Calculated values of Young's modulus and bulk modulus are given below for 10 crystals that contain bismuth. All were obtained with MACE-MPA-0 using MACE.

| crystal | Young's modulus (GPa) | bulk modulus (GPa) |
|---|---|---|
| GaBiSb2Se6 (P1) | 15 | 12.75 |
| BiSb (R3m) | 33 | 32.96 |
| Sr4BiSb (Cmcm) | 44 | 27.10 |
| CuPdSnBi (P3m1) | 58 | 74.05 |
| Al4BiSb3 (Pmm2) | 59 | 52.15 |
| Bi4SbIO4 (C2/m) | 67 | 49.53 |
| LiCuBi2O6 (R32) | 88 | 80.39 |
| FeRuBi2O6 (R3) | 106 | 102.52 |
| Zr5Bi3Sb (P6_3/mcm) | 124 | 99.09 |
| LiHf2BiO6 (Fm-3m) | 182 | 171.95 |

- The bulk modulus is mostly higher where the Young's modulus is higher.
- This tendency is not followed by Bi4SbIO4 and CuPdSnBi. Although Bi4SbIO4 has the higher Young's modulus (67 GPa against 58 GPa), its bulk modulus is lower (49.53 GPa against 74.05 GPa).
- The Young's modulus ranges from 15 GPa for GaBiSb2Se6 to 182 GPa for LiHf2BiO6.